Computed formation energies for crystals of space group P-6m2 that contain nitrogen

Here are the formation energies I calculated for 17 crystals of space group P-6m2 that contain nitrogen, using PBEsol as implemented in Quantum ESPRESSO 7.5. The column with the mean atomic mass needs no calculation, as it is fixed by the formula.

```json
[
  {"crystal": "NaCa6LiN2", "mean atomic mass (u)": 30, "formation energy (eV/atom)": -0.497},
  {"crystal": "Mg2MoN2Cl", "mean atomic mass (u)": 35, "formation energy (eV/atom)": -0.742},
  {"crystal": "Ti4MoN5", "mean atomic mass (u)": 36, "formation energy (eV/atom)": -1.461},
  {"crystal": "CrMo2SiN4", "mean atomic mass (u)": 41, "formation energy (eV/atom)": -0.435},
  {"crystal": "NaNbNCl", "mean atomic mass (u)": 41, "formation energy (eV/atom)": -0.689},
  {"crystal": "TiVMo2N4", "mean atomic mass (u)": 43, "formation energy (eV/atom)": -1.129},
  {"crystal": "MnMoCN", "mean atomic mass (u)": 44, "formation energy (eV/atom)": -0.288},
  {"crystal": "TaV4N5", "mean atomic mass (u)": 45, "formation energy (eV/atom)": -1.354},
  {"crystal": "Nb2CrN3", "mean atomic mass (u)": 47, "formation energy (eV/atom)": -1.055},
  {"crystal": "YNbSN2", "mean atomic mass (u)": 48, "formation energy (eV/atom)": -1.505},
  {"crystal": "VMo3N4", "mean atomic mass (u)": 49, "formation energy (eV/atom)": -0.770},
  {"crystal": "LiTaNCl", "mean atomic mass (u)": 59, "formation energy (eV/atom)": -0.817},
  {"crystal": "Zr2HfN3", "mean atomic mass (u)": 67, "formation energy (eV/atom)": -1.927},
  {"crystal": "TaNbCN", "mean atomic mass (u)": 75, "formation energy (eV/atom)": -0.823},
  {"crystal": "Cd3N", "mean atomic mass (u)": 88, "formation energy (eV/atom)": 0.499},
  {"crystal": "Ta3CN2", "mean atomic mass (u)": 97, "formation energy (eV/atom)": -0.861},
  {"crystal": "Ba6LiBiN2", "mean atomic mass (u)": 107, "formation energy (eV/atom)": -0.563}
]
```

The highest formation energy belongs to Cd3N and the lowest formation energy belongs to Zr2HfN3, with values of 0.499 eV/atom and -1.927 eV/atom. I looked for a link between the formation energy and the mean atomic mass, but within this table there is none that stands out.